Here are 10 crystals of space group I-4m2 with their Poisson's ratio, refractive index and static permittivity. The values come from r2SCAN calculations run in the unnamed code.

| crystal | Poisson's ratio | long-wavelength refractive index | static relative permittivity |
|---|---|---|---|
| LuNbSiGeO8 | 0.304 | 2.09 | 15 |
| BeCd2Se2S | 0.333 | 2.43 | 10 |
| Al3As2P | 0.256 | 2.81 | 10 |
| MgCd2Se2S | 0.360 | 2.30 | 8 |
| AlGa2P3 | 0.241 | 2.94 | 11 |
| Si4SnC5 | 0.180 | 2.65 | 11 |
| Th2SiGeO8 | 0.350 | 1.90 | 13 |
| AlGa2N3 | 0.254 | 2.24 | 9 |
| ZrHfO4 | 0.389 | 2.00 | 14 |
| Ga3As2P | 0.230 | 3.27 | 13 |

Going up in Poisson's ratio, the refractive index mostly goes down: a higher Poisson's ratio tends to come with a lower refractive index. It doesn't hold for BeCd2Se2S and AlGa2N3. With 0.333 against 0.254, BeCd2Se2S has the higher Poisson's ratio of the two, yet its refractive index (2.43) is higher than that of AlGa2N3 (2.24). A further case is MgCd2Se2S versus LuNbSiGeO8: with 0.360 against 0.304, MgCd2Se2S has a higher Poisson's ratio, but with 2.30 against 2.09, its refractive index is higher.